### Shear modulus and maximum zone-centre phonon frequency without LO shift of crystals that contain nickel

This table covers 10 crystals that contain nickel. It shows shear modulus and maximum zone-centre phonon frequency without LO shift. Each value is a MACE-MPA-0 result from MACE.

```
crystal              shear modulus (GPa)  max. phonon at Γ, no LO shift (cm⁻¹)
Ni3Pd (Cmmm)                          87                                 271.2
Al4NiPtRu2 (P4/mmm)                   96                                 373.4
Ni4Ir4Si5Ge3 (Pm)                     73                                 390.9
TaNiSi4 (R-3m)                        60                                 380.8
La2GaInNi8 (P-6m2)                    47                                 292.8
NiPt7 (P2/m)                          62                                 202.6
Fe5Ni4AgPt2 (Pmm2)                    78                                 241.5
NiRu2 (I4/mmm)                       131                                 216.1
CoNi2IrSi4 (Pm)                       80                                 394.6
Ni3RuSi3Ge (Pm)                       77                                 382.2
```

The highest shear modulus belongs to NiRu2 (131 GPa). The lowest shear modulus belongs to La2GaInNi8 (47 GPa). In this table, maximum zone-centre phonon frequency without LO shift and shear modulus show no clear relation.

The 3 crystals that contain ruthenium have a mean shear modulus of 101 GPa. The others average 70 GPa. A similar maximum zone-centre phonon frequency without LO shift does not mean a similar shear modulus. Al4NiPtRu2 and TaNiSi4 show this: 373.4 cm⁻¹ and 380.8 cm⁻¹, but 96 GPa and 60 GPa.